In this example we consider 8 crystals that contain cadmium. For each of them the volume per atom and maximum zone-centre phonon frequency without LO shift were calculated at the SevenNet-l3i5 level using SevenNet 0.13.0, and the results are collected in the following table.

```
crystal     structure  volume per atom (Å³)  max. phonon at Γ, no LO shift (cm⁻¹)
CaCdS2O8         Amm2                  13.0                               1075.19
CdCuW2O8           P2                  12.4                                819.51
MgZn2Cd3O6         Cm                  14.5                                518.25
Cd2HgO3            Cm                  17.5                                426.83
Cd2PbS3          Imm2                  29.2                                249.85
CdSn4S5        I4/mmm                  24.5                                229.35
ZrAlCd2       Heusler                  20.5                                167.96
CdAu10Sn           C2                  18.8                                139.09
```

Among these crystals, the volume per atom is largest for Cd2PbS3 and smallest for CdCuW2O8, with values of 29.2 Å³ and 12.4 Å³ respectively. The table suggests an inverse connection between maximum zone-centre phonon frequency without LO shift and volume per atom. Crystals with a higher maximum zone-centre phonon frequency without LO shift usually show a smaller volume per atom.

The trend does not hold for Cd2PbS3 and CdAu10Sn. Although the maximum zone-centre phonon frequency without LO shift of Cd2PbS3 is higher (249.85 cm⁻¹ compared with 139.09 cm⁻¹), its volume per atom of 29.2 Å³ is larger than the 18.8 Å³ of CdAu10Sn. The 4 crystals that contain oxygen have a mean volume per atom of 14.3 Å³, while the others have a mean of 23.2 Å³. Not every crystal in this list is known to be makeable. Calculations of this kind cannot decide that, and some of these crystals exist only on paper.